Computed values of the change in volume per atom, substitution energy and distance to the site's neighbours are given for 14 nitrogen-doped crystals. We used PBEsol within Quantum ESPRESSO 7.5.

| crystal | crystal structure | defect | change in volume (%) | substitution energy (eV) | mean distance to neighbours (Å) |
|---|---|---|---|---|---|
| BaZrO3 | I4/mcm | N-doped, cell of 30 atoms | 0.6 | 5.46 | 2.16 |
| Na2PHO4 | P2_1 | N-doped, cell of 32 atoms | 1.3 | 5.34 | 1.61 |
| Ba3SrNb2O9 | P-3m1 | N-doped, cell of 30 atoms | 0.5 | 5.11 | 2.18 |
| TiSi3O8 | Immm | N-doped, cell of 36 atoms | 0.7 | 4.83 | 1.86 |
| Y4ZnP4O | P-43m | N-doped, cell of 40 atoms | 0.0 | 4.05 | 2.20 |
| CdS | zinc blende | N-doped, cell of 32 atoms | -3.0 | 3.62 | 2.16 |
| Ca3PbO | Pm-3m | N-doped, cell of 35 atoms | 0.5 | 3.53 | 2.37 |
| ZnSe | wurtzite | N-doped, cell of 36 atoms | -3.6 | 2.50 | 1.95 |
| LaB6 | Pm-3m | N-doped, cell of 28 atoms | -1.3 | 2.37 | 1.69 |
| Sr2TiRuO6 | P4/mmm | N-doped, cell of 40 atoms | 0.1 | 2.08 | 1.79 |
| Ti5S8 | C2/m | N-doped, cell of 26 atoms | -2.6 | 0.70 | 2.04 |
| SiC | P6_3mc | N-doped, cell of 32 atoms | -0.5 | -0.33 | 1.92 |
| HfSi4C5 | I-4 | N-doped, cell of 40 atoms | -0.6 | -0.90 | 1.93 |
| ZrC | rock salt | N-doped, cell of 32 atoms | -0.4 | -2.44 | 2.33 |

At 2.37 Å, N-doped Ca3PbO shows the largest distance to the site's neighbours of the set. N-doped Na2PHO4 shows the smallest, with 1.61 Å. Knowing the distance to the site's neighbours of a crystal here does not indicate its change in volume per atom in any clear way. The distance to the site's neighbours barely separates N-doped ZnSe (1.95 Å) from N-doped HfSi4C5 (1.93 Å). The change in volume per atom does, with -3.6 % against -0.6 %. We consider neutral defects only. Their energies assume exchange of atoms with the pure elements.